**Computed densities of states near the Fermi level for crystals of two elements**

For 12 crystals of two elements, the densities of states near the Fermi level were calculated in GPAW 26.7.0 with rSCAN, and the table collects the results. The geometries used here came from an earlier relaxation with r2SCAN. Unlike the other columns, the mean atomic mass was fixed by the formula alone.

| crystal | structure | mean atomic mass (u) | DOS within 0.2 eV of the Fermi level (states/eV per atom) |
|---|---|---|---|
| VS2 | rutile | 38 | 0.83 |
| MnAl | CsCl type | 41 | 0.52 |
| AlNi | CsCl type | 43 | 0.40 |
| Al2Mo | P6/mmm | 50 | 0.56 |
| MoP2 | P6/mmm | 53 | 0.56 |
| Si2Sn | P-3m1 | 58 | 0.22 |
| LiIn | Fd-3m | 61 | 0.18 |
| NbCu | R-3m | 78 | 0.83 |
| RuAs | NiAs type | 88 | 0.67 |
| CuSn | R-3m | 91 | 0.35 |
| Pd3Se2 | R32 | 95 | 0.37 |
| NbW | Fd-3m | 138 | 0.65 |

Across the table, the mean atomic mass gave no clear indication of the density of states near the Fermi level.